# A table of formation energy and maximum atomic spin moment for crystals that contain iron

The table lists the formation energy and maximum atomic spin moment of 14 crystals that contain iron, calculated with r2SCAN in GPAW. The mean atomic mass is not a calculated result. It follows directly from the formula.

```
crystal     structure  formation energy (eV/atom)  mean atomic mass (u)  max. spin moment of an atom (μB)
TaFeO4           Cmm2                      −2.460                    50                              4.13
BaLaTiFeO6      F-43m                      −3.014                    48                              4.06
MnFe2PdPt2     P4/mmm                      −0.341                   111                              3.90
VFeO3             R3c                      −2.047                    31                              3.89
Fe3SO6             R3                      −1.171                    30                              3.79
TiFeBi2O6         R-3                      −1.847                    62                              3.58
FeSe        rock salt                      −0.048                    67                              3.48
Mn3Fe3Sb2P        P-6                      −0.052                    67                              3.34
FePd        CsCl type                      −0.019                    81                              3.28
Fe2NiCu4Pt       Amm2                      −0.002                    77                              3.18
CrFeNiPt         Pmm2                      −0.162                    90                              3.11
Fe7Cu           Fm-3m                       0.108                    57                              2.86
FeGePb           Pbcm                       0.254                   112                              2.66
Fe3CoB4            Pm                      −0.211                    34                              2.13
```

Now compare maximum atomic spin moment and formation energy. Crystals with a larger maximum atomic spin moment mostly have a lower formation energy. This is a tendency, not a strict rule. Here is a case that breaks the rule. FePd has a maximum atomic spin moment of 3.28 μB, Fe3CoB4 one of 2.13 μB. So the maximum atomic spin moment is larger for FePd. Its formation energy is −0.019 eV/atom, though, and that is higher than −0.211 eV/atom for Fe3CoB4.

Not all of these crystals may be possible to make. Calculations of this kind do not show it, and some exist only on paper.